## Calculated outward shift of the neighbours and maximum shift of a host atom of point defects in crystals that contain silicon

The table below gathers 10 point defects in crystals that contain silicon and gives their outward shift of the neighbours and maximum shift of a host atom, all calculated with Tersoff in LAMMPS.

| crystal | crystal structure | defect | mean outward shift of neighbours (Å) | max. shift of a host atom (Å) |
|---|---|---|---|---|
| SiC | P6_3mc | C-on-Si antisite (site 2 of 2), cell of 32 atoms | -0.2 | 0.209 |
| SiGe7 | Amm2 | Ge-on-Si antisite, cell of 32 atoms | 0.0 | 0.034 |
| Si3Ge | P3m1 | Si vacancy (next to 1 Ge and 3 Si), cell of 71 atoms | 0.2 | 0.253 |
| SiO2 | Imma | Si vacancy, cell of 35 atoms | 0.1 | 0.503 |
| SiGe2 | Pm | Si vacancy (site 4 of 4), cell of 23 atoms | -0.2 | 0.540 |
| Si7C | Cm | C-on-Si antisite (site 7 of 7), −0.75% biaxial strain in the (001) plane, cell of 32 atoms | -0.3 | 0.369 |
| SiGe3 | R-3m | Si vacancy, cell of 31 atoms | -0.6 | 2.444 |
| SiGe | I-4m2 | Si-on-Ge antisite (next to 2 Ge and 2 Si), −0.8% biaxial strain in the (001) plane, cell of 30 atoms | 0.0 | 0.035 |
| Si3C | P3m1 | C-on-Si antisite (site 3 of 9), cell of 36 atoms | -0.4 | 0.511 |
| Si2Ge | C2/m | Ge vacancy, −3% biaxial strain in the (001) plane, cell of 35 atoms | -0.4 | 0.576 |

In most cases, the crystals with the larger outward shift of the neighbours turn out to be the ones with the smaller maximum shift of a host atom. The comparison between the Si vacancy in SiO2 and the C-on-Si antisite in SiC breaks the pattern. The outward shift of the neighbours is 0.1 Å for the Si vacancy in SiO2 and -0.2 Å for the C-on-Si antisite in SiC, but the maximum shift of a host atom of the Si vacancy in SiO2, 0.503 Å, is larger than the 0.209 Å found for the C-on-Si antisite in SiC. Another counterexample comes from the Si vacancy in Si3Ge and the Ge-on-Si antisite in SiGe7. Although the Si vacancy in Si3Ge has a larger outward shift of the neighbours (0.2 Å versus 0.0 Å), its maximum shift of a host atom is larger than that of the Ge-on-Si antisite in SiGe7, at 0.253 Å against 0.034 Å.